For 14 iridium vacancies, the density of states near the Fermi level and defect formation energy were computed at the PBEsol level with Quantum ESPRESSO. The values are given in the table.

```
crystal,crystal structure,defect,DOS within 0.4 eV of the Fermi level (states/eV per atom),defect formation energy (eV)
Li2InIr,F-43m,"Ir vacancy, cell of 31 atoms",0.35,0.28
IrO2,P4_2/mnm,"Ir vacancy, +0.75% biaxial strain in the (001) plane, cell of 23 atoms",0.55,0.38
MnIrSb,half-Heusler,"Ir vacancy, cell of 23 atoms",0.48,1.21
CuIr,WC type,"Ir vacancy, cell of 35 atoms",1.05,1.70
LiAgIr2O6,R3,"Ir vacancy (site 1 of 2), cell of 39 atoms",0.60,1.89
IrMoO5,Amm2,"Ir vacancy, +1.2% biaxial strain in the (001) plane, cell of 27 atoms",0.27,1.98
ScIr2,cubic Laves,"Ir vacancy, cell of 23 atoms",0.79,2.10
Ir6Ru,C2/m,"Ir vacancy (next to 11 Ir and 1 Ru), cell of 27 atoms",0.95,2.16
Ir,fcc,"Ir vacancy, cell of 26 atoms",0.99,2.42
YIr2,cubic Laves,"Ir vacancy, cell of 23 atoms",0.72,2.45
PtIrSi2,Pmc2_1,"Ir vacancy, cell of 31 atoms",0.21,2.51
IrRu,P4/mmm,"Ir vacancy, cell of 31 atoms",1.00,3.20
TiIrO4,Cmmm,"Ir vacancy, cell of 23 atoms",0.51,3.32
Ta2NbIr,Heusler,"Ir vacancy, cell of 31 atoms",0.53,4.75
```

No clear relation between the defect formation energy and the density of states near the Fermi level was found in this table. Neutral defects were assumed throughout. Atoms added or removed were exchanged with the pure elements when computing defect energies.